**Distance to the site's neighbours, substitution energy and change in volume per atom for a set of phosphorus-doped crystals that contain selenium**

We start with a table of 13 phosphorus-doped crystals that contain selenium. Its columns show the distance to the site's neighbours, substitution energy and change in volume per atom, each calculated with UPET at the PET-MAD-S 1.6 level.

| crystal | crystal structure | defect | mean distance to neighbours (Å) | substitution energy (eV) | change in volume (%) |
|---|---|---|---|---|---|
| Na2Ge2Se5 | Cmcm | P-doped, cell of 36 atoms | 2.207 | 2.4 | -0.66 |
| TiSn3Se4S4 | Cm | P-doped, cell of 24 atoms | 2.340 | 2.5 | 5.52 |
| GaTlTeSe | Ama2 | P-doped, cell of 32 atoms | 2.348 | 1.7 | -0.85 |
| PtTeSe | P3m1 | P-doped, cell of 27 atoms | 2.452 | 0.5 | -2.20 |
| Hg4Se3S | P3m1 | P-doped, cell of 32 atoms | 2.460 | 1.0 | -0.22 |
| Cd3HgSe2S2 | Pmm2 | P-doped, cell of 32 atoms | 2.466 | 1.5 | -0.61 |
| ScInSe2 | R3m | P-doped, cell of 28 atoms | 2.668 | 1.3 | -0.06 |
| Bi2Se | I4_1/amd | P-doped, cell of 24 atoms | 2.749 | 1.1 | 0.95 |
| CdSn2Te2Se | P3m1 | P-doped, cell of 24 atoms | 2.837 | 1.2 | -2.67 |
| Sn2Pb5Se3S4 | C2 | P-doped, cell of 28 atoms | 2.888 | 1.2 | 0.01 |
| Pb3SeS2 | I4/mmm | P-doped, cell of 30 atoms | 2.923 | 1.5 | -0.23 |
| La2SeS | P4/mmm | P-doped, cell of 32 atoms | 2.960 | 0.9 | 0.38 |
| Pb3TeSeS | P3m1 | P-doped, cell of 24 atoms | 3.025 | 1.2 | -1.48 |

Of the crystals in the table, P-doped TiSn3Se4S4 has the largest change in volume per atom, at 5.52 %, and P-doped CdSn2Te2Se has the smallest, at -2.67 %. Knowing the substitution energy of a crystal in this table tells us little about its change in volume per atom. If we pick out the 4 crystals that contain tellurium, their average change in volume per atom is -1.80 %. For the others, it is 0.56 %.

The defects are neutral, and their energies are for atoms exchanged with the pure elements.